Calculations with PBEsol in GPAW have now been completed for 11 crystals that contain iron, and the table presents the resulting density of states near the Fermi level and formation energy. It should be stated that the mean atomic mass follows from the formula alone and is not a calculated quantity.

\begin{tabular}{lrrrr}
\hline
crystal & structure & DOS within 0.2 eV of the Fermi level (states/eV per atom) & formation energy (eV/atom) & mean atomic mass (u) \\
\hline
MnFeF6 & R-3 & 0.7 & -2.186 & 28.1 \\
CaFe2AsP & I4mm & 0.5 & -0.758 & 51.5 \\
BaFeCoAs2 & I-4m2 & 0.6 & -0.629 & 80.4 \\
MnFeSi & P6\_3/mmc & 0.7 & -0.362 & 46.3 \\
CrFeB4 & P-6m2 & 0.5 & -0.304 & 25.2 \\
Fe2NiPt & Pmmm & 0.6 & -0.119 & 91.4 \\
AlFe3Co2 & P4/mmm & 0.8 & -0.102 & 52.1 \\
InFe6Si & R-3m & 0.8 & -0.073 & 59.7 \\
CsFeSb & P4/nmm & 1.2 & -0.046 & 103.5 \\
Fe6CoNi2Pd & P4mm & 0.9 & 0.026 & 61.8 \\
Fe2Co5Pt3 & P3m1 & 1.1 & 0.104 & 99.2 \\
\hline
\end{tabular}

Among all entries, the formation energy is highest for Fe2Co5Pt3, with 0.104 eV/atom, and lowest for MnFeF6, with -2.186 eV/atom. A higher formation energy is, for the most part, accompanied by a higher density of states near the Fermi level. CrFeB4 and MnFeF6 form an exception: the higher formation energy belongs to CrFeB4 (-0.304 eV/atom, compared with -2.186 eV/atom), whereas its density of states near the Fermi level (0.5 states/eV per atom) is lower than that of MnFeF6 (0.7 states/eV per atom). It remains outside the scope of such calculations to show whether all these crystals can be made, and some are known only on paper.